Table of films that contain arsenic with electron affinity and ionisation energy

Below are 9 films that contain arsenic. The columns give their electron affinity and ionisation energy. These values come from LDA calculations in VASP 6.6.1. All structures had been relaxed with PBEsol before this step.

```
crystal,crystal structure,film,electron affinity (eV),ionisation energy (eV)
BaRu2As2(101),I4/mmm,3.9 Å,4.5,4.52
AlBSbAs(11-20),P3m1,7.5 Å,4.5,4.71
Nb2AsP(010),Imm2,3.4 Å,5.1,5.12
In3As2P(110),–,"13 Å, P at the surface",4.7,5.15
TaNbAs2(010),Imm2,3.4 Å,5.1,5.16
LiAsSe2(110),C2/m,16.2 Å,5.0,5.24
CdGeAs2(110),I-42d,4.2 Å,4.6,5.53
Al3As2P(100),I-4m2,6.0 Å,5.3,5.60
Al4GaAs5(100),Imm2,4.0 Å,4.0,5.74
```

The ionisation energy ranges from 4.52 eV to 5.74 eV. The low end is BaRu2As2(101). The high end is Al4GaAs5(100). No clear link between the ionisation energy and the electron affinity appears in this table.